Here are 7 crystals of space group P-3m1 together with their band gaps. These values are calculated, not measured: the method is B3LYP, and the program is PySCF. A relaxation with PBEsol provided the crystal structures for these calculations. One column is different: the mean atomic mass is simply taken from the formula of each crystal.

| crystal | mean atomic mass (u) | band gap (eV) |
|---|---|---|
| CaZn2P2 | 47 | 2.032 |
| LiSbS2 | 48 | 2.121 |
| SiGe | 50 | 1.783 |
| SiGe3 | 61 | 1.349 |
| CaZn2As2 | 64 | 1.524 |
| ScAgSe2 | 78 | 1.687 |
| GeSn2Te3 | 115 | 0.771 |

Here the two properties run against each other: where the mean atomic mass is higher, the band gap is usually smaller. An exception appears with ScAgSe2 and SiGe3. Although ScAgSe2 has the higher mean atomic mass (78 u against 61 u), its band gap of 1.687 eV is larger than the 1.349 eV of SiGe3. If we pick out the 3 crystals that contain germanium, their mean band gap is 1.301 eV, compared with 1.841 eV for the remaining ones. Reading down the band gap column, LiSbS2 has the largest value at 2.121 eV, and GeSn2Te3 has the smallest at 0.771 eV.